# Calculated static permittivity, electronic permittivity and elastic constant C12 for crystals that contain sulfur

Listed below are the static permittivity, electronic permittivity and elastic constant C12 of 7 crystals that contain sulfur, as calculated with PBE+D3(BJ) in the unnamed code.

```
crystal           static relative permittivity  electronic relative permittivity  C12 (GPa)
WMoSeS3 (P3m1)                            12.8                            12.625       49.4
HfS2 (CdI2 type)                          30.4                             9.042       26.0
PtSnS4 (P3m1)                             15.0                            10.886       45.8
SiGeS4 (P-4m2)                             8.6                             5.771       -5.7
WSeS (P-3m1)                              12.5                            12.385       44.0
SiSnS4 (P-4m2)                            10.3                             5.953       -2.7
SnS2 (CdI2 type)                          15.3                             8.116       32.7
```

The elastic constant C12 is highest for WMoSeS3 (49.4 GPa) and lowest for SiGeS4 (-5.7 GPa). In most cases, the crystal with the higher electronic permittivity also has the higher elastic constant C12. HfS2 and SnS2 go against this tendency. With an electronic permittivity of 9.042, HfS2 is above SnS2 (8.116), while the elastic constant C12 of HfS2, 26.0 GPa, is lower than that of SnS2, 32.7 GPa.